# Computed electron affinity, band gap and ionisation energy for films that contain carbon

Here are 13 films that contain carbon, each with its electron affinity, band gap and ionisation energy. The numbers come from calculations with LDA, run in GPAW 26.7.0. The crystal structures were relaxed beforehand with PBE.

| crystal | crystal structure | film | electron affinity (eV) | band gap (eV) | ionisation energy (eV) |
|---|---|---|---|---|---|
| Si2SnC3(100) | Imm2 | 9.7 Å | 5.097 | 0.3 | 5.39 |
| Si2GeC(11-20) | R3m | 3.4 Å | 4.354 | 0.6 | 4.93 |
| CaCN2(11-20) | R-3m | 9.3 Å | 1.903 | 2.7 | 4.64 |
| Si4GeC(010) | Cm | 3.6 Å | 4.441 | 0.8 | 5.26 |
| SnGeSiC(11-20) | P3m1 | 3.7 Å | 4.261 | 0.7 | 4.99 |
| Si3Pb2C5(100) | C2 | 15.0 Å | 3.443 | 0.9 | 4.36 |
| SiC(110) | zinc blende | 13.9 Å, H-capped | 3.595 | 1.6 | 5.21 |
| Al2CS(11-20) | R3m | 13.8 Å | 4.170 | 0.8 | 4.98 |
| SnC(110) | zinc blende | 9.0 Å, H-capped | 2.982 | 1.7 | 4.69 |
| Si5PbC6(10-10) | P31m | 14.4 Å | 4.591 | 1.5 | 6.13 |
| Si3GeSn2C4(11-20) | P3m1 | 3.4 Å | 3.995 | 0.8 | 4.82 |
| CO2(100) | P4_12_12 | 4.1 Å | 3.281 | 4.7 | 7.93 |
| LiBC5(010) | – | 12 Å, C at the surface | 5.001 | 0.3 | 5.25 |

On average, the band gap is 0.9 eV for the 8 crystals that contain silicon. For the rest, it is 2.0 eV. Crystals with a larger band gap tend to have a smaller electron affinity. Compare Si5PbC6(10-10) with SnGeSiC(11-20). The band gap is 1.5 eV for Si5PbC6(10-10) and 0.7 eV for SnGeSiC(11-20). The electron affinity is 4.591 eV for Si5PbC6(10-10) and 4.261 eV for SnGeSiC(11-20). So Si5PbC6(10-10) has the larger band gap but the larger electron affinity.